Below you will find 10 crystals that contain germanium, each with its extinction coefficient at 193 nm and density. These numbers were calculated, not measured: the method is PBEsol, and the program is GPAW.

```
crystal	extinction coefficient at 193 nm	density (g/cm³)
IrGe (Pnma)	2.52	14.260
NiIrGe2 (P2_1/c)	2.57	11.516
NiIrGe2 (Pmc2_1)	2.52	11.508
HgGeSe (P2_1/m)	1.55	8.350
NiGe (Pnma)	2.47	8.308
TiCoGe (P-62m)	1.88	7.463
Cu2HgGeTe4 (I-42m)	2.09	6.760
Ge4Te3Se (Pm)	2.17	6.197
ZnCu2GeS4 (I-4)	2.16	4.460
GeSnO4 (I-4)	0.27	3.783
```

There is a tendency here: a higher density usually goes along with a higher extinction coefficient at 193 nm. HgGeSe and Ge4Te3Se go against this. With 8.350 g/cm³, HgGeSe has the higher density (for Ge4Te3Se it is 6.197 g/cm³), but the extinction coefficient at 193 nm of HgGeSe, 1.55, is lower than that of Ge4Te3Se, 2.17. The highest extinction coefficient at 193 nm belongs to NiIrGe2 (P2_1/c) (2.57), and the lowest to GeSnO4 (0.27).